The table below gives calculated mean nearest-neighbour distance, formation energy, lattice parameter b and density of states near the Fermi level for 10 crystals of space group Immm that contain selenium, obtained with PBEsol as implemented in GPAW 26.7.0.

```
crystal       mean nearest-neighbour distance (Å)  formation energy (eV/atom)  b (Å)  DOS within 0.2 eV of the Fermi level (states/eV per atom)
Zn2PbSe3                                     2.64                     -0.3873  5.778                                                       0.16
Cd2SnTeSe2                                   2.84                     -0.3839  5.963                                                       0.21
Zn3Se2S                                      2.55                     -0.4564  5.198                                                       0.22
Zn2SnSe3                                     2.66                     -0.3935  5.595                                                       0.23
Hg2SnTeSe2                                   2.88                     -0.2195  5.987                                                       0.26
CrGe2Se3                                     2.67                     -0.2140  5.456                                                       0.27
PtGe2Se3                                     2.65                     -0.1744  5.421                                                       0.37
Zn2HgSe3                                     2.62                     -0.2947  5.403                                                       0.37
Al2GaInTe3Se                                 2.82                     -0.2712  5.843                                                       0.39
NbPSe                                        2.51                     -0.8264  4.805                                                       0.47
```

In most cases, the entries with a larger lattice parameter b are also those with a larger mean nearest-neighbour distance. Zn2PbSe3 and CrGe2Se3 go against this tendency. The lattice parameter b of Zn2PbSe3 is larger (5.778 Å compared with 5.456 Å), but its mean nearest-neighbour distance, at 2.64 Å, is smaller than the 2.67 Å of CrGe2Se3. At 2.88 Å, the mean nearest-neighbour distance of Hg2SnTeSe2 is the largest in the table, whereas that of NbPSe, at 2.51 Å, is the smallest.